**Films with (111) faces: mean nearest-neighbour distance, density of states near the Fermi level and maximum atomic spin moment**

Calculations with r2SCAN in the unnamed plane-wave code gave the mean nearest-neighbour distance, density of states near the Fermi level and maximum atomic spin moment of 9 films with (111) faces, which are collected in the table.

| crystal | crystal structure | film | mean nearest-neighbour distance (Å) | DOS within 0.2 eV of the Fermi level (states/eV per atom) | max. spin moment of an atom (μB) |
|---|---|---|---|---|---|
| GdPt3(111) | Cu3Au type | 11.8 Å | 2.872 | 0.807 | 7.034 |
| MnPt3(111) | Cu3Au type | 6.8 Å | 2.738 | 0.822 | 4.289 |
| CoPt3(111) | – | 11 Å, Co at the surface | 2.686 | 0.791 | 2.292 |
| LaGdPt6(111) | – | 9 Å, La at the surface | 2.845 | 0.828 | 6.992 |
| VPt3(111) | Cu3Au type | 13.6 Å | 2.688 | 0.995 | 1.837 |
| Ti2Co3Pt15(111) | – | 11 Å, Ti at the surface | 2.684 | 0.973 | 2.330 |
| GdScPt6(111) | – | 9 Å, Sc at the surface | 2.813 | 0.862 | 6.984 |
| Zn2Co3Pt15(111) | – | 11 Å, Zn at the surface | 2.689 | 0.888 | 2.271 |
| Co(111) | fcc | 12.2 Å | 2.434 | 0.682 | 1.967 |

The density of states near the Fermi level ranges from 0.682 states/eV per atom for Co(111) to 0.995 states/eV per atom for VPt3(111). Within this set, the density of states near the Fermi level gives no clear indication of the maximum atomic spin moment.